**Values of maximum atomic spin moments in a set of crystals of three elements**

We calculated the maximum atomic spin moments of 10 crystals of three elements with PBE, using Quantum ESPRESSO, and list them in the following table. The mean atomic mass is taken from the formulas. It is not an output of the calculations.

```
crystal,structure,max. spin moment of an atom (μB),mean atomic mass (u)
Li3CuF6,R-3,1.113,19.8
LiCrF4,I4_1/amd,2.427,22.5
NaMnF4,P2_1/c,3.187,25.7
Cr3PO7,R3m,2.370,27.2
LiRhF6,R-3,0.924,28.0
CdCo3O4,P-4m2,2.412,44.2
Sr3Ru2O7,I4/mmm,1.072,48.1
TaCrO4,I-4m2,2.427,49.5
BiFeO3,Pnma,3.142,62.6
HgRu3B,Pm-3m,0.428,102.9
```

Values of maximum atomic spin moment range from 0.428 μB for HgRu3B to 3.187 μB for NaMnF4. The values of mean atomic mass scatter without a clear dependence on maximum atomic spin moment. For NaMnF4 and BiFeO3, the maximum atomic spin moment is almost the same, 3.187 μB and 3.142 μB, whereas the mean atomic mass is clearly different, 25.7 u and 62.6 u.